**Calculated minimum optical phonon frequency, maximum zone-centre phonon frequency without LO shift and volume per atom of crystals that contain titanium**

The table lists the minimum optical phonon frequency, maximum zone-centre phonon frequency without LO shift and volume per atom of 19 crystals that contain titanium. The values were calculated with SevenNet-l3i5 in SevenNet.

| crystal | min. optical phonon at Γ (cm⁻¹) | max. phonon at Γ, no LO shift (cm⁻¹) | volume per atom (Å³) |
|---|---|---|---|
| Ti2SnPb3O9 (P4mm) | 15.8 | 884.0 | 14.53 |
| SrTiGa2O6 (R32) | -326.5 | 742.2 | 11.34 |
| TiAl5CoW (P4/mmm) | 23.4 | 383.4 | 14.64 |
| Ti3Al (P6_3/mmc) | 122.8 | 304.1 | 16.67 |
| Ti3Co8Mo (R3m) | 45.4 | 373.5 | 12.21 |
| HfTiCr2N2 (Pm) | 92.0 | 517.4 | 11.59 |
| TiNi2IrSi4 (Pm) | 96.0 | 444.6 | 12.93 |
| Ba3ZrTi2Se9 (P4mm) | -70.0 | 301.1 | 27.71 |
| YTi2Al3O9 (Cmmm) | -341.0 | 864.3 | 9.95 |
| Ba2TiSnO6 (Pmm2) | -233.0 | 652.7 | 14.04 |
| Ti2GaSi (Pmc2_1) | 116.4 | 385.1 | 15.86 |
| Ti6TaNbSi8 (Pmm2) | -49.7 | 346.5 | 15.11 |
| ZrHf2TiSe8 (I-4) | -36.0 | 261.6 | 23.87 |
| Hf2TiC2N (P-3m1) | 98.0 | 631.5 | 11.63 |
| Zr6HfTiN8 (P2/m) | 98.1 | 528.0 | 11.90 |
| HfTi2TaO8 (Cmmm) | 67.1 | 689.6 | 11.63 |
| Ti2NbCN2 (Immm) | 110.7 | 676.9 | 10.27 |
| Ti2TaMoCN3 (P3m1) | 57.7 | 616.9 | 10.50 |
| TiNbO4 (Imm2) | 89.3 | 645.5 | 18.56 |

The volume per atom of Ba3ZrTi2Se9 is 27.71 Å³. This is the largest value in the table. The volume per atom of YTi2Al3O9 is the smallest, at 9.95 Å³. The table shows a tendency. The higher the maximum zone-centre phonon frequency without LO shift, the smaller the volume per atom, in most cases. Ti2SnPb3O9 and Ti2TaMoCN3 are an exception. Ti2SnPb3O9 has the higher maximum zone-centre phonon frequency without LO shift (884.0 cm⁻¹ against 616.9 cm⁻¹). Yet its volume per atom is larger, at 14.53 Å³ against 10.50 Å³. Ti3Al and Ba3ZrTi2Se9 show how the volume per atom can differ at a similar maximum zone-centre phonon frequency without LO shift. The maximum zone-centre phonon frequency without LO shift is 304.1 cm⁻¹ and 301.1 cm⁻¹. The volume per atom is 16.67 Å³ and 27.71 Å³. The mean volume per atom is 21.16 Å³ for the 3 crystals that contain zirconium. It is 13.22 Å³ for the rest. An imaginary phonon frequency appears in the table as a negative value. Where one occurs, the structure is not stable in its present form.